We calculated the mean nearest-neighbour distance and elastic constant C12 of 15 crystals of space group P-6m2 with PET-MAD-S 1.6. The calculations used UPET 0.3.1. The table gives the results. The mean atomic mass follows directly from the composition. It is not computed.

\begin{tabular}{lrrr}
\hline
crystal & mean nearest-neighbour distance (Å) & C12 (GPa) & mean atomic mass (u) \\
\hline
Mg2MoC2F & 2.015 & 103.71 & 31.3 \\
V6AlSiC4 & 2.117 & 83.14 & 34.1 \\
Hf2Mo2CN3 & 2.223 & 152.34 & 75.4 \\
Na2InBC2 & 2.230 & 308.73 & 32.6 \\
NbVPC & 2.233 & 138.22 & 46.7 \\
TiWPC & 2.241 & 142.07 & 68.7 \\
TiAlWC & 2.281 & 67.64 & 67.7 \\
Al4P2S3 & 2.403 & 75.50 & 29.6 \\
La2HfS2N2 & 2.485 & 99.20 & 78.3 \\
Zr4CdGeC2 & 2.486 & 59.77 & 71.7 \\
NbCu6Mo & 2.576 & 211.48 & 71.3 \\
MgZnGeSb2 & 2.649 & 36.68 & 81.2 \\
MgSnSe2 & 2.789 & 57.95 & 75.2 \\
GaAg2Sn & 2.841 & 58.79 & 101.0 \\
Al2In3Ag3 & 2.854 & 59.06 & 90.3 \\
\hline
\end{tabular}

In most cases, a larger mean nearest-neighbour distance goes with a lower elastic constant C12. NbCu6Mo and V6AlSiC4 go against this trend. The mean nearest-neighbour distance of NbCu6Mo is larger (2.576 Å against 2.117 Å). Yet its elastic constant C12 is higher: 211.48 GPa against 83.14 GPa. Likewise, Na2InBC2 has a larger mean nearest-neighbour distance than Mg2MoC2F (2.230 Å vs. 2.015 Å) but a higher elastic constant C12 (308.73 GPa vs. 103.71 GPa). The mean nearest-neighbour distance of Na2InBC2 (2.230 Å) is close to that of TiWPC (2.241 Å). The elastic constant C12, however, is 308.73 GPa for Na2InBC2 and 142.07 GPa for TiWPC. Na2InBC2 has the highest elastic constant C12, 308.73 GPa. MgZnGeSb2 has the lowest elastic constant C12, 36.68 GPa.